Density and volume per atom of crystals of space group R-3m

For 15 crystals of space group R-3m, the density and volume per atom were calculated with UPET at the PET-OMAD-S level and are given in the table.

```
crystal     density (g/cm³)  volume per atom (Å³)
Zr3Si3N8              5.148                10.828
Ga4Br7                4.159                30.427
KPt2S3                6.364                22.851
NbAgN2                7.219                13.156
W3Mo                 17.208                15.620
LuZr2B6               7.615                10.232
CdHgO2                8.784                16.305
AlW3                 15.521                15.473
CdSn3Se2S2            6.007                23.865
Ti2N                  5.011                12.123
Mg2NCl                2.930                13.895
Sc2Al3Ga              3.820                17.429
TaMo                 14.064                16.346
Mg2ZnCd4S7            5.054                18.493
Bi4Se3                8.611                29.554
```

Of all crystals in the table, Ga4Br7 has the largest volume per atom, at 30.427 Å³. LuZr2B6 has the smallest, at 10.232 Å³. The values show no clear connection between density and volume per atom. To obtain the density in g/cm³, the mean atomic mass in u is divided by the volume per atom in Å³ and the result is multiplied by 1.6605. The 4 crystals that contain nitrogen have a mean volume per atom of 12.500 Å³. For the others, the mean is 19.690 Å³.